The table lists 7 crystals of space group P2/m. For each, it gives the maximum zone-centre phonon frequency without LO shift, bulk modulus, minimum optical phonon frequency and Young's modulus. All values were calculated with PET-OMat-S in UPET 0.3.1.

| crystal | max. phonon at Γ, no LO shift (cm⁻¹) | bulk modulus (GPa) | min. optical phonon at Γ (cm⁻¹) | Young's modulus (GPa) |
|---|---|---|---|---|
| ZrPdTe2S2 | 293.0 | 34 | −69.25 | 48.42 |
| Fe3CoPt8 | 217.8 | 187 | 61.84 | 229.18 |
| Cd3Ni4Ge3 | 289.1 | 100 | 58.58 | 106.74 |
| Co2Cu | 271.9 | 177 | 104.07 | 189.63 |
| MnFe2Co | 306.1 | 150 | 165.10 | 203.16 |
| Co2NiRuSi8 | 364.2 | 163 | 90.06 | 133.32 |
| TiTa2VB4 | 660.0 | 218 | 143.46 | 318.33 |

Among these crystals, MnFe2Co has the highest minimum optical phonon frequency. ZrPdTe2S2 has the lowest one. There is a trend here. Where the minimum optical phonon frequency is higher, the Young's modulus is mostly higher as well. Not every pair fits. Co2Cu has the higher minimum optical phonon frequency, 104.07 cm⁻¹ compared with 61.84 cm⁻¹ for Fe3CoPt8. Its Young's modulus, 189.63 GPa, is lower than the 229.18 GPa of Fe3CoPt8. This table has a convention worth knowing. Imaginary frequencies appear as negative values. When one shows up, the structure is not stable in this form.